Calculations with r2SCAN+rVV10 in VASP give the gap between filled and empty levels and maximum atomic spin moment for the 14 point defects in crystals that contain germanium in the table below. We did not relax the structures with the same method: that step had already been done with PBEsol.

| crystal | crystal structure | defect | gap between filled and empty levels (eV) | max. spin moment of an atom (μB) |
|---|---|---|---|---|
| GeSnO4 | Cmmm | Sn vacancy, cell of 23 atoms | 0.000 | 0.7 |
| Si6Ge5Sn | P3m1 | Mn-doped, cell of 36 atoms | 0.034 | 3.4 |
| GeNi2O4 | spinel | Ni vacancy, cell of 27 atoms | 0.000 | 1.6 |
| Si3Ge3N8 | P-6 | Sb-doped, cell of 28 atoms | 0.066 | 0.2 |
| ZrHfGe2O8 | I-4 | N-doped, cell of 24 atoms | 1.664 | 0.6 |
| GeSn3O8 | Pmmm | Sn vacancy (site 2 of 3), cell of 23 atoms | 0.000 | 0.5 |
| Mg2SiGeN4 | P2_1 | Ga-doped, cell of 32 atoms | 0.000 | 0.2 |
| Ge3N4 | P31c | C-doped, cell of 28 atoms | 1.614 | 0.4 |
| Si5GeN8 | I-4 | Si vacancy (site 2 of 2), cell of 27 atoms | 0.407 | 0.5 |
| GeO2 | P4_2/mnm | P-doped, cell of 24 atoms | 0.707 | 0.4 |
| Mg2SiGeO6 | R3 | Mg-on-Ge antisite, cell of 40 atoms | 0.000 | 0.2 |
| Si3Ge | P3m1 | Ge vacancy (site 1 of 3), cell of 47 atoms | 0.000 | 0.0 |
| Ge2SiN4 | P2_1/m | Ge vacancy (site 2 of 2), cell of 27 atoms | 0.160 | 0.7 |
| SiGeN2O | Cm | Ge vacancy, cell of 29 atoms | 0.767 | 0.8 |

The gap between filled and empty levels and the maximum atomic spin moment do not appear to be related in any clear way here.